# Change in volume per atom and distance to the site's neighbours of point defects in crystals that contain nitrogen

For 10 point defects in crystals that contain nitrogen, the table gives the change in volume per atom and distance to the site's neighbours as calculated with PET-OMAD-S in UPET.

| crystal | crystal structure | defect | change in volume (%) | mean distance to neighbours (Å) |
|---|---|---|---|---|
| TaNb4N5 | P-6m2 | 25% Bi | 10.336 | 2.6787 |
| Zr2HfCN2 | Imm2 | 25% Cl | 8.880 | 2.5788 |
| HfN | rock salt | 12.5% Sn | 4.166 | 2.3658 |
| TiMoN2 | P-6m2 | S-doped, cell of 36 atoms | 3.101 | 2.2932 |
| Hf3TiCN3 | R3m | 16.7% B | 2.403 | 2.2834 |
| Nb2W3C2N3 | P3m1 | P-doped, cell of 40 atoms | 2.094 | 2.3339 |
| ScAlN2 | C2/m | Ge-doped, cell of 24 atoms | 1.069 | 2.1195 |
| YScInN3 | C2/m | 25% Ge | -0.560 | 2.2647 |
| ScZr2InN4 | R3m | Ga-doped, cell of 32 atoms | -1.448 | 2.2180 |
| Zr8C3N5 | Cmm2 | 12.5% Nb | -1.586 | 2.2654 |

The table places TaNb4N5 with 25% Bi at one end of the distance to the site's neighbours range, with 2.6787 Å, and Ge-doped ScAlN2 at the other, with 2.1195 Å. Crystals with a larger change in volume per atom mostly have a larger distance to the site's neighbours as well.

Compare Ge-doped ScAlN2 with Zr8C3N5 with 12.5% Nb: Ge-doped ScAlN2 has the larger change in volume per atom, 1.069 % against -1.586 %, while its distance to the site's neighbours of 2.1195 Å is smaller than the 2.2654 Å of Zr8C3N5 with 12.5% Nb. On average, the distance to the site's neighbours comes to 2.2007 Å for the 3 crystals that contain scandium and to 2.3999 Å for the rest.